# Crystals with the half-Heusler structure that contain silicon, calculated maximum zone-centre phonon frequency without LO shift and lattice parameter a

This table holds calculated values of the maximum zone-centre phonon frequency without LO shift and lattice parameter a for 8 crystals with the half-Heusler structure that contain silicon. All calculations used PET-OMat-S and were run in UPET.

| crystal | max. phonon at Γ, no LO shift (cm⁻¹) | a (Å) |
|---|---|---|
| AlInSi | 161.4 | 6.493 |
| PdWSi | 214.5 | 5.905 |
| RuWSi | 301.4 | 5.827 |
| VRuSi | 274.4 | 5.711 |
| CoPtSi | 367.2 | 5.512 |
| CoPdSi | 359.6 | 5.505 |
| PdSiC | 294.0 | 5.457 |
| CoNiSi | 324.3 | 5.359 |

The highest maximum zone-centre phonon frequency without LO shift belongs to CoPtSi, at 367.2 cm⁻¹. The lowest belongs to AlInSi, at 161.4 cm⁻¹. In most cases, the crystal with the larger lattice parameter a has the lower maximum zone-centre phonon frequency without LO shift. An example that does not fit is CoPtSi, whose lattice parameter a (5.512 Å) is larger than that of PdSiC (5.457 Å), although its maximum zone-centre phonon frequency without LO shift (367.2 cm⁻¹) is higher than that of PdSiC (294.0 cm⁻¹).